Calculated volume per atom and density of crystals that contain germanium

The following table gives the volume per atom and density of 14 crystals that contain germanium. Every value in it was calculated with PBE in SIESTA 5.4.2.

```json
[
  {"crystal": "Ge4SeS7 (R3m)", "volume per atom (Å³)": 20.890, "density (g/cm³)": 3.93},
  {"crystal": "Si5Ge4SnC2 (Cm)", "volume per atom (Å³)": 18.927, "density (g/cm³)": 4.19},
  {"crystal": "SiGeSn (P3m1)", "volume per atom (Å³)": 26.919, "density (g/cm³)": 4.51},
  {"crystal": "LaScSi2Ge2 (P2)", "volume per atom (Å³)": 21.301, "density (g/cm³)": 5.01},
  {"crystal": "SiGe3Pb2 (P3m1)", "volume per atom (Å³)": 30.026, "density (g/cm³)": 6.09},
  {"crystal": "Ni2SiGe (Pmm2)", "volume per atom (Å³)": 12.627, "density (g/cm³)": 7.17},
  {"crystal": "CoAgGe2 (Pmn2_1)", "volume per atom (Å³)": 17.090, "density (g/cm³)": 7.58},
  {"crystal": "NbGe2 (P6_222)", "volume per atom (Å³)": 16.685, "density (g/cm³)": 7.90},
  {"crystal": "NiPdGe2 (Pmn2_1)", "volume per atom (Å³)": 15.438, "density (g/cm³)": 8.35},
  {"crystal": "Ru2Ge3 (P-4c2)", "volume per atom (Å³)": 15.878, "density (g/cm³)": 8.79},
  {"crystal": "NiPd2PtSi2Ge2 (Pm)", "volume per atom (Å³)": 15.354, "density (g/cm³)": 9.03},
  {"crystal": "NiPtSiGe (Pm)", "volume per atom (Å³)": 14.634, "density (g/cm³)": 10.06},
  {"crystal": "NiIrSiGe (Pm)", "volume per atom (Å³)": 14.247, "density (g/cm³)": 10.25},
  {"crystal": "Ta4Si3Ge (Cmmm)", "volume per atom (Å³)": 16.238, "density (g/cm³)": 11.26}
]
```

If we sort the table by density, Ge4SeS7 comes at one end with 3.93 g/cm³ and Ta4Si3Ge at the other with 11.26 g/cm³. On the whole, crystals with a higher density have a smaller volume per atom, though the rule is not strict. Not every pair fits. For Ta4Si3Ge and Ni2SiGe the density is 11.26 g/cm³ and 7.17 g/cm³, the volume per atom 16.238 Å³ and 12.627 Å³, so Ta4Si3Ge has the larger volume per atom in spite of its higher density. Why is Ta4Si3Ge the denser one despite its larger volume per atom? Its mean atomic mass of 110.1 u exceeds the 54.5 u of Ni2SiGe, and that outweighs the extra volume. If I average the density over the 5 crystals that contain nickel, I get 8.97 g/cm³. For the rest the mean is 6.58 g/cm³.